## Computed effective electron mass, mean nearest-neighbour distance, density and band gap of selected crystals that contain arsenic

Below are the effective electron mass, mean nearest-neighbour distance, density and band gap of 8 crystals that contain arsenic. They were calculated, not measured. The method was r2SCAN, and the program was GPAW.

| crystal | electron mass (mₑ) | mean nearest-neighbour distance (Å) | density (g/cm³) | band gap (eV) |
|---|---|---|---|---|
| AlGa4InAs6 (P3m1) | 0.05 | 2.476 | 5.1 | 0.6 |
| Al2BiAs (P-4m2) | 0.08 | 2.565 | 5.2 | 0.6 |
| GaBAs2 (P-4m2) | 0.25 | 2.219 | 5.3 | 0.8 |
| B3Sb2As (P3m1) | 0.30 | 2.165 | 5.9 | 0.9 |
| CsNa2As (Heusler) | 0.13 | 3.342 | 3.7 | 1.2 |
| Al2B3As5 (C2) | 0.35 | 2.168 | 4.5 | 1.3 |
| Al3Sb2As (I-4m2) | 0.19 | 2.582 | 4.1 | 1.4 |
| KAs4BrO6 (P6/mmm) | 0.38 | 2.069 | 3.9 | 3.5 |

The table shows a tendency. A larger band gap usually comes with a larger effective electron mass. CsNa2As and GaBAs2 go against this tendency. CsNa2As has the larger band gap, 1.2 eV against 0.8 eV. Yet its effective electron mass is smaller, 0.13 mₑ against 0.25 mₑ.